### Crystals of space group C2 and their calculated band gaps on the k-point mesh

Listed here are 9 crystals of space group C2 together with their band gaps on the k-point mesh, which were computed with r2SCAN using VASP 6.6.1. Each structure entered these calculations after a prior relaxation with PBE+U. Gaps under 0.1 eV are given as zero. The column of mean atomic masses is taken from the formulas and does not come from the calculations.

```json
[
  {"crystal": "NaLi5Mn3F18", "mean atomic mass (u)": 20.91, "gap on the k-point mesh (eV)": 3.2},
  {"crystal": "Ca8MnSi2O14", "mean atomic mass (u)": 26.23, "gap on the k-point mesh (eV)": 2.6},
  {"crystal": "Sr6Pr2Fe4O15", "mean atomic mass (u)": 47.07, "gap on the k-point mesh (eV)": 2.4},
  {"crystal": "BaFePO5", "mean atomic mass (u)": 38.02, "gap on the k-point mesh (eV)": 1.6},
  {"crystal": "Ba3Fe2Ge4O14", "mean atomic mass (u)": 45.14, "gap on the k-point mesh (eV)": 1.4},
  {"crystal": "Li5Fe5Ni2O12", "mean atomic mass (u)": 25.97, "gap on the k-point mesh (eV)": 1.1},
  {"crystal": "NaCoP2O7", "mean atomic mass (u)": 23.26, "gap on the k-point mesh (eV)": 0.9},
  {"crystal": "PrNbCrO6", "mean atomic mass (u)": 42.42, "gap on the k-point mesh (eV)": 0.5},
  {"crystal": "SrMn2O5", "mean atomic mass (u)": 34.69, "gap on the k-point mesh (eV)": 0.0}
]
```

Of all the crystals in the table, NaLi5Mn3F18 shows the largest band gap on the k-point mesh (3.2 eV) and SrMn2O5 the smallest (0.0 eV). Across these entries, the band gap on the k-point mesh does not follow the mean atomic mass in any recognizable way. Ca8MnSi2O14 and Li5Fe5Ni2O12 nearly match in mean atomic mass, at 26.23 u and 25.97 u, but not in band gap on the k-point mesh, where they give 2.6 eV and 1.1 eV.